Volume per atom and lattice parameter c for crystals of space group I4/mcm that contain silver

The table lists the volume per atom and lattice parameter c of 7 crystals of space group I4/mcm that contain silver, calculated with PET-OMat-S in UPET.

| crystal | volume per atom (Å³) | c (Å) |
|---|---|---|
| TlAgI2 | 35.625 | 7.8556 |
| Th2Ag | 28.270 | 5.7887 |
| AgAuI2 | 28.527 | 7.3864 |
| CuAgI2 | 27.323 | 7.3553 |
| Ta2Ag | 18.197 | 5.1454 |
| AgSi2 | 17.469 | 5.3676 |
| Co2Ag | 14.634 | 5.1447 |

The largest lattice parameter c in the table belongs to TlAgI2 (7.8556 Å), the smallest to Co2Ag (5.1447 Å). There is a general tendency for the volume per atom to be larger in crystals where the lattice parameter c is larger. Compare CuAgI2 and Th2Ag: the lattice parameter c of CuAgI2 is larger (7.3553 Å against 5.7887 Å), while its volume per atom of 27.323 Å³ is smaller than the 28.270 Å³ of Th2Ag. The mean lattice parameter c is 7.5324 Å for the 3 crystals that contain iodine and 5.3616 Å for all others.